## Density of states near the Fermi level and Fermi velocity across crystals of space group P-6m2

Below are the density of states near the Fermi level and Fermi velocity of 12 crystals of space group P-6m2. None of these numbers are measured. They come from PBE calculations done in FLEUR. The atomic positions and cell shapes were taken from a prior PBEsol relaxation. The mean atomic mass in the table is not a calculated result. It follows directly from the formula.

```
crystal	DOS within 0.2 eV of the Fermi level (states/eV per atom)	mean Fermi velocity (×10⁵ m/s)	mean atomic mass (u)
AlMoC2	0.2	7.71	36.74
Mo2AlC	0.6	3.59	57.72
HfRuN2	0.7	2.83	76.89
V2SeS	0.9	3.06	53.23
InCu2Sn	0.3	10.84	90.16
NbRuCN	0.8	3.84	55.00
Ta2SeS	0.6	5.24	118.23
CrNi3	1.6	2.14	57.02
Nb2SeS	0.7	4.65	74.21
TaVB2	0.2	4.14	63.38
MnFe3	1.2	3.20	55.62
TaInSe2	0.4	4.49	113.43
```

Crystals with a higher density of states near the Fermi level tend to have a lower Fermi velocity, though this is a tendency rather than a strict rule. Ta2SeS and TaVB2 are a case where the trend breaks. Although Ta2SeS has the higher density of states near the Fermi level, at 0.6 states/eV per atom versus 0.2 states/eV per atom, its Fermi velocity is higher, at 5.24 ×10⁵ m/s versus 4.14 ×10⁵ m/s. Likewise, Nb2SeS has a higher density of states near the Fermi level than Mo2AlC (0.7 states/eV per atom and 0.6 states/eV per atom), while the Fermi velocity of Nb2SeS, 4.65 ×10⁵ m/s, is higher than the 3.59 ×10⁵ m/s found for Mo2AlC. At the top end of the Fermi velocity column sits InCu2Sn with 10.84 ×10⁵ m/s. At the bottom end sits CrNi3 with 2.14 ×10⁵ m/s. The Fermi velocity increases step by step along V2SeS 3.06 ×10⁵ m/s, Nb2SeS 4.65 ×10⁵ m/s, Ta2SeS 5.24 ×10⁵ m/s, where one element goes down the group.